## Computed outward shift of the neighbours, defect formation energy and maximum shift of a host atom for a set of point defects in crystals that contain niobium

The table below lists the outward shift of the neighbours, defect formation energy and maximum shift of a host atom of 17 point defects in crystals that contain niobium. All values were calculated with MACE-MPA-0 using MACE 0.3.16.

```
crystal    crystal structure                                               defect  mean outward shift of neighbours (Å)  defect formation energy (eV)  max. shift of a host atom (Å)
Ba2LaNbO6               C2/m                  La-on-Ba antisite, cell of 30 atoms                                 -0.31                         -0.98                           0.33
NbGaC2                P6_3mc  C vacancy (next to 3 Ga and 1 Nb), cell of 31 atoms                                  0.14                         -0.78                           0.25
NbSiC2                  P3m1                  Si-on-Nb antisite, cell of 36 atoms                                 -0.19                          0.00                           0.27
ZrNbC2                  R-3m                          C vacancy, cell of 27 atoms                                  0.10                          0.61                           0.13
Nb5CN4                  I4/m   Nb vacancy (next to 1 C and 5 N), cell of 29 atoms                                  0.05                          0.77                           0.22
MgTaNbO6             P-42_1m                  Ta-on-Mg antisite, cell of 36 atoms                                 -0.11                          0.86                           0.16
Nb3Ga3N8                 P-6           N vacancy (next to 3 Ga), cell of 27 atoms                                 -0.19                          1.13                           0.28
NbRu3             Cu3Au type                         Ru vacancy, cell of 31 atoms                                 -0.03                          2.14                           0.10
TiNbO4                 I-4m2                         Nb vacancy, cell of 29 atoms                                  0.14                          2.25                           0.24
TiNb2Al9                C2/m                         Nb vacancy, cell of 35 atoms                                 -0.04                          2.52                           0.21
TaNbN2                 P-3m1                          N vacancy, cell of 35 atoms                                 -0.03                          2.68                           0.04
ZrTiNbN3                Imm2                         Zr vacancy, cell of 29 atoms                                  0.02                          2.68                           0.22
Nb2GaC              P6_3/mmc                  Ga-on-Nb antisite, cell of 32 atoms                                  0.02                          2.74                           0.07
Nb3S4                 P6_3/m            S vacancy (6-fold site), cell of 27 atoms                                  0.01                          3.12                           0.04
Rb3NbO8                I-42m          Rb vacancy (12-fold site), cell of 23 atoms                                  0.07                          3.41                           0.14
Ta2Nb4C3                  Cm           Nb vacancy (site 4 of 4), cell of 26 atoms                                  0.05                          4.33                           0.07
TiNbC2                  R-3m                         Nb vacancy, cell of 27 atoms                                  0.06                          5.96                           0.06
```

Among the crystals in the table, the Nb vacancy in TiNbC2 has the highest defect formation energy (5.96 eV), and the La-on-Ba antisite in Ba2LaNbO6 has the lowest defect formation energy (-0.98 eV). If we compare the maximum shift of a host atom with the defect formation energy, we see a general tendency for a larger maximum shift of a host atom to come with a lower defect formation energy. An exception is the Nb vacancy in TiNbO4. Its maximum shift of a host atom (0.24 Å) is larger than that of the C vacancy in ZrNbC2 (0.13 Å), while its defect formation energy (2.25 eV) is higher than that of the C vacancy in ZrNbC2 (0.61 eV). On average, the defect formation energy is 3.35 eV for the 4 crystals that contain titanium and 1.54 eV for the rest.

Each defect is neutral, and its energy is calculated for an exchange of atoms with the pure elements.